The table below lists the product of resistivity and mean free path, electron mean free path at 300 K and elastic constant C12 of 17 crystals of space group R-3m, calculated with PBEsol in the unnamed plane-wave code.

```
crystal  resistivity × mean free path (×10⁻¹⁶ Ω m²)  electron mean free path at 300 K (nm)  C12 (GPa)
Sc2GeTe                                        38.6                                     21      42.43
Nb2Mo3                                          7.2                                     16     169.45
AlCu                                            7.5                                     15     105.97
ZrNiSi4                                        26.4                                     10     106.14
YZrN2                                          11.7                                     10     108.01
Sc2PSe                                         15.0                                      9      47.98
LaHfN2                                         13.4                                      9      88.30
NbAlC2                                         15.7                                      8     132.10
Ta2Re3                                          8.4                                      7     232.47
ZrTaC2                                         10.4                                      7     142.97
Re2W3                                           6.0                                      5     261.29
ZrAlC2                                          7.8                                      5     130.59
TaNbC2                                          7.9                                      4     172.48
In2SbP                                         11.0                                      4      51.06
HfNbSi2                                        13.3                                      3      81.81
TiTaGe2                                        13.4                                      3      83.64
Zr3Mo2                                         10.6                                      3     118.52
```

By and large, elastic constant C12 decreases as product of resistivity and mean free path increases across these crystals. One exception: NbAlC2 has the larger product of resistivity and mean free path (15.7 ×10⁻¹⁶ Ω m² against 11.0 ×10⁻¹⁶ Ω m² for In2SbP), yet its elastic constant C12 (132.10 GPa) is higher than that of In2SbP (51.06 GPa). Likewise, ZrNiSi4 shows a larger product of resistivity and mean free path than HfNbSi2 (26.4 ×10⁻¹⁶ Ω m² vs. 13.3 ×10⁻¹⁶ Ω m²), while its elastic constant C12 is higher (106.14 GPa vs. 81.81 GPa). Of all entries, Sc2GeTe has the largest product of resistivity and mean free path at 38.6 ×10⁻¹⁶ Ω m², while Re2W3 has the smallest at 6.0 ×10⁻¹⁶ Ω m².